The table contains 8 crystals of three elements. For each crystal it shows the elastic constant C44 and Young's modulus, calculated with SevenNet-0 in SevenNet.

| crystal | structure | C44 (GPa) | Young's modulus (GPa) |
|---|---|---|---|
| AlCu4Si | P-6m2 | 1.02 | 32.6 |
| In2TeSe | P4/mmm | 7.48 | 33.2 |
| GaIn2Sb3 | P3m1 | 12.09 | 34.2 |
| Ni4Si3Ge | R3 | 18.50 | 68.8 |
| ZrGeO4 | I-4m2 | 43.14 | 131.8 |
| ScGa3O6 | R3 | 64.02 | 193.1 |
| Ta6CN2 | P-31m | 82.70 | 217.7 |
| AlGa2N3 | P6_3mc | 86.73 | 244.2 |

For this table, ranking the crystals by elastic constant C44 gives exactly the ranking by Young's modulus. Of all crystals in the table, AlGa2N3 has the highest elastic constant C44 and AlCu4Si the lowest.